## Results for crystals with the Heusler structure that contain germanium: Fermi velocity, elastic constant C44, lattice parameter a and transverse speed of sound

The table below collects the Fermi velocity, elastic constant C44, lattice parameter a and transverse speed of sound of 8 crystals with the Heusler structure that contain germanium, all of which were calculated with PBEsol in the unnamed code.

```
crystal,mean Fermi velocity (×10⁵ m/s),C44 (GPa),a (Å),transverse speed of sound (km/s)
Ru2SiGe,8.947,69.1,5.910,3.204
PtWGe2,6.614,60.5,6.201,2.305
MgNi2Ge,5.915,74.3,5.832,2.501
Ni2AgGe,5.642,15.6,5.882,0.974
IrWGe2,4.935,48.4,6.137,2.146
VRuGe2,4.630,18.2,6.063,1.913
Ac2ZnGe,3.747,26.6,7.666,1.589
RuWGe2,3.559,32.1,6.112,1.939
```

The transverse speed of sound and the elastic constant C44 broadly move together in this set, so that crystals with a higher transverse speed of sound mostly show a higher elastic constant C44 as well. The comparison between Ru2SiGe and MgNi2Ge does not fit this picture. The transverse speed of sound of Ru2SiGe is 3.204 km/s, higher than the 2.501 km/s of MgNi2Ge, but the elastic constant C44 of Ru2SiGe is lower, at 69.1 GPa compared with 74.3 GPa. The highest transverse speed of sound in the table is found for Ru2SiGe, namely 3.204 km/s, and the lowest for Ni2AgGe, namely 0.974 km/s.